Calculations with PBE, run in Quantum ESPRESSO, supplied the Fermi velocity and lattice parameter a of the 6 crystals of the Cu3Au type that contain cobalt collected in the table below.

```
crystal  mean Fermi velocity (×10⁵ m/s)  a (Å)
NbCo3                               2.6  3.633
Co3W                                2.4  3.592
CoW3                                4.5  3.900
TiCo3                               2.4  3.602
TaCo3                               2.6  3.632
Co3Mo                               2.3  3.585
```

Co3Mo has the smallest lattice parameter a in the table (3.585 Å), and CoW3 the largest (3.900 Å). Broadly speaking, a higher Fermi velocity goes hand in hand with a larger lattice parameter a in this table.